This data set contains 9 crystals of space group P-3m1 that contain selenium. For each, VASP 6.6.1 with PBEsol provides the calculated elastic constant C33 and formation energy.

| crystal | C33 (GPa) | formation energy (eV/atom) |
|---|---|---|
| La2SeO2 | 167.54 | -3.17 |
| Sr3SeO2 | 123.42 | -2.44 |
| Ca3SeS2 | 99.80 | -2.15 |
| Mg3TeSe2 | 109.58 | -1.09 |
| MgPb2Se3 | 88.34 | -0.75 |
| Pb3Se2S | 80.30 | -0.54 |
| Sn3SeS2 | 84.03 | -0.45 |
| Pb3Te2Se | 67.62 | -0.42 |
| Cd3TeSe2 | 98.33 | -0.39 |

A higher elastic constant C33 generally goes with a lower formation energy in this table. Compare Cd3TeSe2 with Pb3Se2S: Cd3TeSe2 has a higher elastic constant C33 (98.33 GPa against 80.30 GPa), and still its formation energy is higher (-0.39 eV/atom against -0.54 eV/atom). The elastic constant C33 hardly separates Ca3SeS2 (99.80 GPa) from Cd3TeSe2 (98.33 GPa), yet their formation energies differ clearly, at -2.15 eV/atom and -0.39 eV/atom.